**Ionisation energy and minimum direct gap of films with (110) faces**

What follows is a table of 15 films with (110) faces. The ionisation energy and minimum direct gap given for each were calculated in GPAW 26.7.0 with PBE0@PBE. Before these calculations were made, the structures were relaxed with PBEsol, a different method.

| crystal | crystal structure | film | ionisation energy (eV) | minimum direct gap (eV) |
|---|---|---|---|---|
| InN(110) | – | 11 Å, In at the surface | 6.24 | 1.45 |
| InAs(110) | – | 11 Å, As at the surface | 5.55 | 1.77 |
| In2TeS(110) | Pmn2_1 | 7.8 Å | 6.10 | 1.92 |
| Pb3SeS2(110) | I4/mmm | 11.9 Å | 4.99 | 2.17 |
| Ga5As2P3(110) | – | 10 Å, As at the surface | 5.75 | 2.89 |
| Si3Ge2(110) | C2/m | 7.7 Å, H-capped | 5.56 | 2.94 |
| BAs(110) | zinc blende | 13.5 Å | 5.79 | 3.00 |
| AlN(110) | rock salt | 17.2 Å | 5.87 | 3.19 |
| BaS(110) | rock salt | 11.4 Å | 4.77 | 3.32 |
| CdS(110) | zinc blende | 6.2 Å | 6.90 | 3.43 |
| ZnTe(110) | zinc blende | 4.3 Å | 6.27 | 4.00 |
| Cd2As2SO6(110) | – | 11 Å, S at the surface | 8.16 | 4.00 |
| MgCdSe2(110) | I-42d | 4.2 Å | 7.07 | 4.03 |
| MgWO4(110) | I4_1/amd | 7.1 Å | 8.79 | 6.28 |
| SiGeO4(110) | C222_1 | 5.0 Å | 10.21 | 7.12 |

The ionisation energy spans a range from 4.77 eV for BaS(110) up to 10.21 eV for SiGeO4(110). As a broad tendency, the crystals with the higher ionisation energy are also those with the larger minimum direct gap, but the tendency admits exceptions. One departure from the rule is found in InN(110), whose ionisation energy of 6.24 eV is higher than the 4.77 eV of BaS(110), while its minimum direct gap of 1.45 eV is smaller than the 3.32 eV of BaS(110). A similar ionisation energy does not mean a similar minimum direct gap, as InN(110) and ZnTe(110) show. Their ionisation energy is 6.24 eV and 6.27 eV, their minimum direct gap 1.45 eV and 4.00 eV.